Listed below are 10 crystals that contain gallium with their estimated Vickers hardness and density, as obtained from SevenNet-l3i5 calculations in SevenNet.

```
crystal          structure  estimated Vickers hardness (GPa)  density (g/cm³)
GaIn3Sb4             P-43m                              2.01             5.36
AlGa2In2Sb5             P1                              2.38             5.15
GaIn3As2N2              Pm                              2.79             6.13
Ga4In2Sb3As2P           Pm                              3.30             5.19
GaInAsN               P3m1                              3.67             5.78
Ga7Sb2As5              R3m                              3.94             5.18
AlGa2In2As5            R3m                              4.05             4.90
GaAs           zinc blende                              4.42             5.05
Ga4In2AsP5              Cm                              5.48             4.43
Al2Ga4P3N3            P3m1                              6.10             4.10
```

A tendency is seen for the density to be lower where the estimated Vickers hardness is higher. One deviation is found for GaInAsN and AlGa2In2Sb5. The estimated Vickers hardness is 3.67 GPa for GaInAsN and 2.38 GPa for AlGa2In2Sb5, while the density is 5.78 g/cm³ and 5.15 g/cm³, so the density of GaInAsN is higher despite its higher estimated Vickers hardness. Of all entries, GaIn3As2N2 has the highest density, at 6.13 g/cm³, and Al2Ga4P3N3 the lowest, at 4.10 g/cm³.